Maximum atomic spin moment and mean nearest-neighbour distance of films that contain nickel from calculation

Below are the calculated maximum atomic spin moment and mean nearest-neighbour distance of 8 films that contain nickel. All values come from PBEsol calculations in Quantum ESPRESSO.

```
crystal         crystal structure                    film  max. spin moment of an atom (μB)  mean nearest-neighbour distance (Å)
NiPt2Ir(010)                    –  8 Å, Ni at the surface                              0.40                               2.5538
NiCu(11-20)               WC type                   3.7 Å                              0.65                               2.3555
Ni2Pd(11-20)                P-3m1                   3.9 Å                              0.91                               2.3826
NiPt2(0001)             CdI2 type                   6.5 Å                              1.04                               2.5720
CoNi2(0001)                 P-3m1                  12.0 Å                              1.80                               2.4265
CoNiCu(100)                  C2/m                  18.3 Å                              1.81                               2.4204
FeNi(11-20)                  R-3m                   3.7 Å                              2.87                               2.3587
Mn2Ni3Pd3(111)                  –  8 Å, Pd at the surface                              3.38                               2.4675
```

The largest mean nearest-neighbour distance belongs to NiPt2(0001) (2.5720 Å). The smallest belongs to NiCu(11-20) (2.3555 Å). The maximum atomic spin moment does not follow the mean nearest-neighbour distance in any clear way here. With nearly equal mean nearest-neighbour distance, 2.3555 Å for NiCu(11-20) and 2.3587 Å for FeNi(11-20), the two crystals still differ clearly in maximum atomic spin moment, 0.65 μB compared with 2.87 μB.